Calculated density, Debye temperature and longitudinal speed of sound of crystals that contain germanium

We consider here 12 crystals that contain germanium, whose density, Debye temperature and longitudinal speed of sound were computed with r2SCAN in the unnamed code and are listed in the table that follows.

```
crystal      structure  density (g/cm³)  elastic Debye temperature (K)  longitudinal speed of sound (km/s)
Ca3GeS            Imma             2.63                          286.1                                4.97
Ge3SnSe8            C2             4.57                          169.5                                2.71
PdSiGe           I-4m2             6.72                          133.0                                4.20
Mo2GeC           P-6m2             8.88                          581.4                                7.18
Ti4Ni3PtGe4      P-43m             7.61                          443.7                                6.00
Ti2Pt2SiGe       P-4m2             9.45                          357.4                                5.34
NbGe2           I4/mmm             8.11                          507.4                                6.26
FeCoRuGe          P3m1             9.59                          462.3                                6.11
W2SiGe3           Amm2            11.60                          512.0                                6.06
Sc4Au4GeSn3      P-43m             8.81                          282.6                                4.37
GeTe         rock salt             6.24                          296.0                                4.26
Ru2SiGe           P2_1             9.20                          457.7                                6.04
```

On the whole, crystals with a higher Debye temperature also have a higher density, though the tendency is not without exceptions. The tendency does not hold for NbGe2 and Ti2Pt2SiGe. Although the Debye temperature of NbGe2 is higher (507.4 K as against 357.4 K), its density of 8.11 g/cm³ is lower than the 9.45 g/cm³ of Ti2Pt2SiGe. Another case of this kind concerns Ca3GeS and PdSiGe. Although the Debye temperature of Ca3GeS is higher (286.1 K, as opposed to 133.0 K for PdSiGe), its density is lower, namely 2.63 g/cm³ against 6.72 g/cm³. With Debye temperatures of 286.1 K and 282.6 K, Ca3GeS and Sc4Au4GeSn3 are hardly distinguishable in this respect, yet the density is 2.63 g/cm³ for the one and 8.81 g/cm³ for the other. The extremes of density are found in W2SiGe3 (11.60 g/cm³) and Ca3GeS (2.63 g/cm³).